## Crystals that contain bismuth: formation energy, density and mean nearest-neighbour distance

We look at the formation energy, density and mean nearest-neighbour distance of 13 crystals that contain bismuth. The numbers are calculated, not measured. The method is PBE+D3(BJ), and the program is VASP 6.6.1. Note the difference in origin: the mean atomic mass is set by the formula, while the other values are calculated.

```
crystal,structure,formation energy (eV/atom),density (g/cm³),mean atomic mass (u),mean nearest-neighbour distance (Å)
LaBiBr2N2,Pmm2,-0.5162,5.8,89.29,2.513
BiSb3Te2Se4,R3m,-0.2654,6.7,114.53,2.928
Cd2BiPTe6,P31m,-0.0348,6.9,123.04,2.800
BiTe,P6_3/mmc,0.1768,6.9,168.29,3.110
Bi2Sb4Te8Se,Cm,-0.1728,7.0,133.65,2.997
ScTa2BiSe8,P2,-0.8006,7.1,103.97,2.592
BiSb2Te3,P3m1,-0.1454,7.2,139.22,3.049
BiSbTe3,P2_1/m,-0.1756,7.3,142.71,3.034
BiSe3,P4/mmm,0.1740,7.3,111.47,2.750
LiInBi7SbTe14,Pm,-0.2720,7.5,145.53,3.027
InBiSe,P3m1,-0.1576,8.1,134.26,2.983
BiSbAsN,R3m,0.3887,8.2,104.92,2.537
BiF3,P6_3/mmc,-2.4457,8.5,66.49,2.359
```

The mean nearest-neighbour distance is largest for BiTe (3.110 Å). It is smallest for BiF3 (2.359 Å). Crystals with a higher mean atomic mass mostly have a larger mean nearest-neighbour distance as well. This is a tendency, not a strict rule. An exception appears with LiInBi7SbTe14 and BiSb2Te3. Of the two, LiInBi7SbTe14 has the higher mean atomic mass: 145.53 u versus 139.22 u. Its mean nearest-neighbour distance, however, is smaller: 3.027 Å versus 3.049 Å.